For 11 crystals of space group Cmmm, the formation energy, density of states near the Fermi level, density and mean nearest-neighbour distance were computed with PBE in VASP 6.6.1. The table shows them.

| crystal | formation energy (eV/atom) | DOS within 0.2 eV of the Fermi level (states/eV per atom) | density (g/cm³) | mean nearest-neighbour distance (Å) |
|---|---|---|---|---|
| Ta3NbC4 | -0.6412 | 0.340 | 12.63 | 2.2330 |
| Ta3VC4 | -0.5836 | 0.381 | 12.39 | 2.1925 |
| Al3Rh2Ir | -1.0364 | 0.303 | 9.76 | 2.5968 |
| HfTaCo4Si4 | -0.6278 | 0.488 | 9.01 | 2.3492 |
| HfNbSi2 | -0.3789 | 0.541 | 8.14 | 2.6423 |
| AlCu2Ag | -0.0705 | 0.285 | 7.65 | 2.6522 |
| TiNb | 0.0367 | 1.726 | 6.67 | 2.8319 |
| BaTiInSi2 | -0.1782 | 0.508 | 5.03 | 2.7320 |
| TiCrS4 | -0.7987 | 0.415 | 3.39 | 2.3433 |
| Al7Ni | -0.1275 | 0.387 | 3.33 | 2.6297 |
| BaCaAl8 | -0.2088 | 0.261 | 2.90 | 2.8097 |

Crystals with a higher formation energy mostly have a larger mean nearest-neighbour distance as well, though not without exceptions. An exception is Ta3VC4: its formation energy is higher than that of Al3Rh2Ir (-0.5836 eV/atom against -1.0364 eV/atom), yet its mean nearest-neighbour distance is smaller (2.1925 Å against 2.5968 Å). TiNb has the highest formation energy in the table (0.0367 eV/atom). The lowest formation energy belongs to Al3Rh2Ir (-1.0364 eV/atom).